The table lists 12 films that contain nickel with their net spin moment per atom and density of states near the Fermi level. We calculate all values with PBEsol in SIESTA 5.4.2.

```
crystal         crystal structure    film  net moment per atom (μB)  DOS within 0.2 eV of the Fermi level (states/eV per atom)
Ni3Pd(010)                 P2_1/m   5.4 Å                      0.62                                                       1.65
FeNiCu(11-20)                P3m1   5.0 Å                      1.14                                                       0.89
FeNi(110)                  P4/mmm  10.5 Å                      1.69                                                       0.82
NiCu(11-20)                  R-3m   3.8 Å                      0.28                                                       1.00
CoNiPt(11-20)                P3m1   5.2 Å                      0.99                                                       1.25
MnNiTe2(10-10)              P-3m1   3.5 Å                      0.98                                                       0.70
FeCoNi(100)                  I4mm   3.7 Å                      1.77                                                       1.20
CoNiCu4(11-20)               R-3m   5.7 Å                      0.30                                                       1.18
NiCu2(100)                   Immm   3.7 Å                      0.16                                                       0.72
Fe2CoNi(001)                 Cmcm   8.1 Å                      1.97                                                       0.82
FeNiF4(010)                  Cmmm   6.7 Å                      1.00                                                       0.97
Fe2NiPt(110)                 Pmmm   4.2 Å                      1.77                                                       1.18
```

In this table the net spin moment per atom and the density of states near the Fermi level show no clear relation. CoNiPt(11-20) and MnNiTe2(10-10) match closely in net spin moment per atom, at 0.99 μB and 0.98 μB. In density of states near the Fermi level they differ clearly, with 1.25 states/eV per atom and 0.70 states/eV per atom.